Below are 10 crystals that contain gold with their Debye temperature and mean nearest-neighbour distance, each calculated with EAM using LAMMPS.

```
crystal          elastic Debye temperature (K)  mean nearest-neighbour distance (Å)
Ni7Au (Fm-3m)                           372.31                                2.543
Ag6Au7 (R-3m)                           162.63                                2.744
Ni3Au (Pmmm)                            265.45                                2.532
CoAu (P4/mmm)                           249.79                                2.681
Au5Mo (P-3m1)                           158.29                                2.771
CuAu (P4/mmm)                           206.32                                2.708
AgAu2Pt (P-6m2)                         182.48                                2.817
Ni2Au (Immm)                            226.77                                2.591
AgAuPt2 (C2/m)                          213.05                                2.773
AgAu3Pd2 (C2/m)                         202.25                                2.821
```

The highest Debye temperature belongs to Ni7Au, the lowest to Au5Mo. Where the Debye temperature is higher, the mean nearest-neighbour distance is mostly smaller. One exception: AgAu3Pd2 has a higher Debye temperature than Au5Mo (202.25 K against 158.29 K), while its mean nearest-neighbour distance is larger (2.821 Å against 2.771 Å). The tendency also fails for AgAuPt2 and Ag6Au7. Although the Debye temperature of AgAuPt2 is higher (213.05 K against 162.63 K), its mean nearest-neighbour distance is larger (2.773 Å against 2.744 Å for Ag6Au7). The Debye temperature averages 288.18 K over the 3 crystals that contain nickel and 196.40 K over all others.